Point defects in crystals that contain phosphorus, maximum gap near the Fermi level and distance to the site's neighbours

Listed below are maximum gap near the Fermi level and distance to the site's neighbours of 21 point defects in crystals that contain phosphorus. All values were calculated with PBEsol using the unnamed code.

```
crystal,crystal structure,defect,max. gap near the Fermi level (eV),mean distance to neighbours (Å)
Na2Ge3P3,C2/m,"Ba-doped, cell of 32 atoms",0.889,3.43
ZrPI,–,"25% Te, sheet",0.996,2.95
Al2AsP,Cm,"Te-doped, cell of 72 atoms",1.285,2.68
ZnSiP2,I-42d,"Sb-doped, cell of 40 atoms",0.594,2.67
AlIn3P4,P-42m,"12.5% Se, −2.4% biaxial strain in the (001) plane",0.833,2.65
Cd2Si2As3P,C2,"Hg-doped, cell of 32 atoms",0.783,2.61
MgGeP2,I-42d,12.5% Pb,1.150,2.58
MgSnAsP,I2_12_12_1,"S-doped, cell of 32 atoms",0.645,2.58
Ga2AsP,P-4m2,"Sb-doped, cell of 32 atoms",0.829,2.57
Al5GaAs2P4,P3m1,"In-doped, cell of 48 atoms",0.907,2.54
Al5Ga3AsP7,R3m,"Sn-doped, cell of 48 atoms",1.119,2.53
InP,wurtzite,"Hg-doped, cell of 48 atoms",0.568,2.53
AlGaIn2P4,Pm,12.5% Si,0.756,2.49
FePI,Pmn2_1,"Sb-doped, cell of 24 atoms",0.250,2.48
Al3In3SbAs3P2,P31m,"Zn-doped, cell of 36 atoms",0.679,2.47
Al7GaP8,Pm,"Ge-doped, cell of 32 atoms",1.358,2.44
BeCdGe2P4,I-4,"Ag-doped, cell of 40 atoms",0.787,2.40
ZnCdSi2P4,I-4,"Ga-doped, cell of 40 atoms",1.329,2.39
AlGaSbP,Cm,"Ni-doped, −1.5% biaxial strain in the (10-10) plane, cell of 36 atoms",0.206,2.29
GaP,wurtzite,"B-doped, cell of 36 atoms",1.151,2.05
Al4As3P,Amm2,8.33% C,1.040,1.99
```

The table shows no clear tendency connecting maximum gap near the Fermi level with distance to the site's neighbours. The largest distance to the site's neighbours is that of Ba-doped Na2Ge3P3, at 3.43 Å, and the smallest is that of Al4As3P with 8.33% C, at 1.99 Å. Averaged over the 3 crystals that contain germanium, the distance to the site's neighbours is 2.80 Å, against 2.50 Å for the rest.